## Mean nearest-neighbour distance and minimum optical phonon frequency for a set of crystals that contain sulfur

The table below holds the mean nearest-neighbour distance and minimum optical phonon frequency for 12 crystals that contain sulfur. All values are computed with PET-OMat-S in UPET.

```
crystal,structure,mean nearest-neighbour distance (Å),min. optical phonon at Γ (cm⁻¹)
TaWS8,P422,2.29,-129
Ca4NbSbS8,C2/m,2.58,-123
Sn2Pb3S7,I4/mmm,2.63,-109
GeSn2S3,P-3m1,2.84,-89
Sn2SeS,P4/mmm,2.98,-87
Ba2MnHgS4,P4/mmm,2.58,-45
NaAlHg2S4,I-42m,2.41,16
HfAg2PbS4,C2/m,2.65,34
TiCrS4,Cmmm,2.35,44
Mg4SnSe3S2,R-3m,2.73,52
Hf2Pt2SeS7,Cm,2.45,53
FeTeS,Pmn2_1,2.37,110
```

I could not find a clear link between the mean nearest-neighbour distance and the minimum optical phonon frequency in these data.

Negative values in the frequency column are imaginary frequencies. They show that the structure, as given, is not stable.